### Density of states near the Fermi level and work function of films that contain nitrogen

The table lists density of states near the Fermi level and work function for 8 films that contain nitrogen, calculated with RPBE in VASP. All crystals were first relaxed with PBEsol, and the calculations were then performed on the relaxed structures.

```
crystal        crystal structure    film  DOS within 0.2 eV of the Fermi level (states/eV per atom)  work function (eV)
WMoN2(110)                  Pmm2   9.1 Å                                                       0.66                3.66
TaNbCN(11-20)                R3m   9.4 Å                                                       0.45                3.69
HfTiN2(11-20)              P-6m2   9.1 Å                                                       0.59                3.74
Zr3CN2(10-10)              P-3m1   8.5 Å                                                       0.32                3.46
ZrTiN2(010)                 Pmmn   8.8 Å                                                       0.43                2.20
ScN(110)               rock salt   4.7 Å                                                       0.26                3.10
HfTiN(100)                  Cmmm  10.4 Å                                                       0.64                3.45
TaN(10-10)                 P-62m  16.5 Å                                                       0.24                4.26
```

Sorting the crystals by density of states near the Fermi level does not bring any clear order into their work functions. The largest work function in the table belongs to TaN(10-10) (4.26 eV), the smallest to ZrTiN2(010) (2.20 eV).